# Exercise: comparing elastic constant C13 and Young's modulus across crystals that contain platinum

Let us work through a set of 10 crystals that contain platinum. Their elastic constant C13 and Young's modulus were calculated with UPET at the PET-OMat-S level and are listed below.

```
crystal        structure  C13 (GPa)  Young's modulus (GPa)
Co3Cu2Pt2         I4/mmm      156.0                    213
Zn2AlPt3          P4/mmm      141.1                    167
Co2NiPtSi2Ge2       P4mm      125.6                    151
YGa2Pt2           I4/mmm       95.1                    104
Li2Zn4NiPt          R-3m       49.7                     87
BaSrPt2AsP         P-3m1       42.1                     70
PtSb           NiAs type      100.4                     67
SrPtSn3             I4mm       50.0                     47
PtAs           NiAs type      119.9                     47
MnPtF6               R-3       22.2                     44
```

The Young's modulus ranges from 44 GPa for MnPtF6 up to 213 GPa for Co3Cu2Pt2. There is a clear tendency here: where the Young's modulus is higher, the elastic constant C13 is usually higher too. An exception appears with Li2Zn4NiPt and PtAs. Although Li2Zn4NiPt has the higher Young's modulus (87 GPa against 47 GPa), its elastic constant C13 of 49.7 GPa is lower than the 119.9 GPa of PtAs.